Results for point defects in crystals that contain nitrogen: distance to the site's neighbours and change in volume per atom

For 11 point defects in crystals that contain nitrogen, distance to the site's neighbours and change in volume per atom were calculated with SevenNet-0 in SevenNet. The table sums up what came out.

| crystal | crystal structure | defect | mean distance to neighbours (Å) | change in volume (%) |
|---|---|---|---|---|
| WN | P6_3/mmc | Nb-doped, cell of 32 atoms | 2.2482 | 0.3 |
| TiN | rock salt | O-doped, cell of 32 atoms | 2.1221 | -0.3 |
| ScAlInN3 | P-3m1 | Ti-doped, cell of 48 atoms | 2.1846 | -1.0 |
| Mg2SiSnN4 | I-4 | Al-doped, cell of 32 atoms | 1.9203 | -2.2 |
| AlGaInN3 | P3m1 | Cd-doped, cell of 36 atoms | 2.1879 | 0.2 |
| AlGaIn2N4 | P2_1 | Fe-doped, cell of 32 atoms | 2.0181 | 0.0 |
| ZnSnN2 | R3m | S-doped, cell of 28 atoms | 2.4548 | 4.0 |
| MgGeN2 | Pna2_1 | In-doped, cell of 32 atoms | 2.1768 | 2.1 |
| TaNb5N6 | Cm | Sn-doped, cell of 36 atoms | 2.2684 | 1.1 |
| Zr2Hf4C3N3 | Cm | 8.33% B | 2.3482 | 0.5 |
| AlGa5N6 | P3m1 | Pb-doped, cell of 48 atoms | 2.1881 | 2.1 |

Sorting by change in volume per atom mostly sorts by distance to the site's neighbours as well: crystals with a larger change in volume per atom generally show a larger distance to the site's neighbours. The trend breaks for In-doped MgGeN2 and Nb-doped WN. With 2.1 % against 0.3 %, the change in volume per atom of In-doped MgGeN2 is larger, while its distance to the site's neighbours of 2.1768 Å is smaller than the 2.2482 Å of Nb-doped WN. S-doped ZnSnN2 comes out on top for change in volume per atom with 4.0 %, while Al-doped Mg2SiSnN4 sits at the bottom with -2.2 %.